## Calculated values of band gap, electron affinity and ionisation energy for films with (11-20) faces that contain sulfur

The following table collects the calculated band gap, electron affinity and ionisation energy of 8 films with (11-20) faces that contain sulfur. The calculations were carried out in PySCF at the PBEsol level.

```
crystal           crystal structure    film  band gap (eV)  electron affinity (eV)  ionisation energy (eV)
Al2CS(11-20)                    R3m   6.9 Å           1.05                     4.0                    5.01
GeSnTeS(11-20)                  R3m   8.3 Å           0.66                     4.0                    4.66
CdHgSeS(11-20)                  R3m   4.2 Å           1.64                     4.0                    5.67
SnPbTeS(11-20)                  R3m   6.5 Å           0.32                     4.0                    4.35
Ge2SnSe2S(11-20)               P3m1   5.9 Å           0.45                     4.0                    4.48
Ge2TeS(11-20)                   R3m   4.0 Å           0.91                     4.1                    5.06
Cd2SeS(11-20)                  P3m1  10.5 Å           1.52                     4.4                    5.89
Cd2HgSeS2(11-20)               P3m1   8.4 Å           1.25                     4.4                    5.63
```

The ionisation energy ranges from 4.35 eV for SnPbTeS(11-20) to 5.89 eV for Cd2SeS(11-20). The ionisation energy and the band gap tend to rise together across the table. An exception is Ge2TeS(11-20) compared with Al2CS(11-20). Although Ge2TeS(11-20) has the higher ionisation energy, 5.06 eV against 5.01 eV, its band gap of 0.91 eV is smaller than the 1.05 eV of Al2CS(11-20).